## The band gap and mean nearest-neighbour distance of crystals of 5 elements

Using r2SCAN in the unnamed code, the band gap and mean nearest-neighbour distance were calculated for 12 crystals of 5 elements, and these values make up the table below.

| crystal | band gap (eV) | mean nearest-neighbour distance (Å) |
|---|---|---|
| YNbBe2SiGe (P3m1) | 0.00 | 2.385 |
| ScAlIn4As2N4 (P3m1) | 0.00 | 2.224 |
| MnCo2Ni2Pt2Ru (P4/mmm) | 0.00 | 2.539 |
| MnCuAgSnSe4 (I-4) | 0.00 | 2.476 |
| ZrHfSi2SeS (Imm2) | 0.00 | 2.629 |
| Ba3SrH6Se12N2 (P-6) | 0.32 | 1.907 |
| CdCu2SiSe2S2 (Fmm2) | 1.10 | 2.278 |
| Mg2GeSnAsP3 (P1) | 1.74 | 2.423 |
| Cu4SeC4S3N4 (R3m) | 2.30 | 1.479 |
| BaSrZrSnO6 (I4/mmm) | 3.23 | 2.226 |
| SrCaTiSnO6 (Pmm2) | 3.61 | 2.052 |
| RbBe2BO3F2 (R32) | 6.76 | 1.602 |

Crystals with a larger band gap tend to have a smaller mean nearest-neighbour distance, although this is a general tendency and not a strict rule. Not all crystals fit this pattern, as the case of Mg2GeSnAsP3 and ScAlIn4As2N4 shows: the band gap of Mg2GeSnAsP3 is larger (1.74 eV against 0.00 eV), while its mean nearest-neighbour distance is larger (2.423 Å against 2.224 Å). Likewise, when BaSrZrSnO6 is compared with Ba3SrH6Se12N2, the band gap is larger for BaSrZrSnO6 (3.23 eV rather than 0.32 eV), and yet its mean nearest-neighbour distance is larger (2.226 Å rather than 1.907 Å). The mean nearest-neighbour distance ranges from 1.479 Å for Cu4SeC4S3N4, which has the smallest mean nearest-neighbour distance, up to 2.629 Å for ZrHfSi2SeS, which has the largest mean nearest-neighbour distance.